# The density, Grüneisen parameter and linear thermal expansion coefficient at 300 K of crystals that contain calcium

What follows is a table of 12 crystals that contain calcium. For each, the density, Grüneisen parameter and linear thermal expansion coefficient at 300 K come from calculations with PBEsol, carried out in VASP 6.6.1.

```
crystal,density (g/cm³),Grüneisen parameter at 300 K,linear thermal expansion at 300 K (×10⁻⁶/K)
CaMgGe2O6 (R-3),4.13,1.01,8
CaMg2C3N6 (C2/m),2.43,1.17,11
Ca2Ge (antifluorite),2.81,1.24,15
Ca2Bi (I4/mmm),4.98,1.45,18
CaIrSi3 (I4mm),6.13,1.50,9
Sr3CaBr2N2 (Pm),4.45,1.55,17
SrCaFe4As4 (Cmmm),6.56,1.56,15
CaF2 (fluorite),3.25,1.79,18
SrCa3F8 (Pm-3m),3.56,1.79,19
CaPb3S4 (Pm-3m),6.56,1.94,17
CaPd2As2 (I4/mmm),7.20,2.27,16
CaAg3 (Cu3Au type),7.63,2.99,31
```

No crystal here exceeds CaAg3 in density, which reaches 7.63 g/cm³, and none falls below CaMg2C3N6, at 2.43 g/cm³. Crystals with a higher density tend to have a larger Grüneisen parameter as well.

Compare Ca2Bi and CaF2: the density is higher for Ca2Bi (4.98 g/cm³, against 3.25 g/cm³), while the Grüneisen parameter is smaller (1.45, against 1.79). Likewise, when CaIrSi3 is compared with SrCa3F8, the density is higher for CaIrSi3 (6.13 g/cm³, against 3.56 g/cm³ for SrCa3F8), but the Grüneisen parameter of CaIrSi3 is smaller than that of SrCa3F8, with 1.50 against 1.79.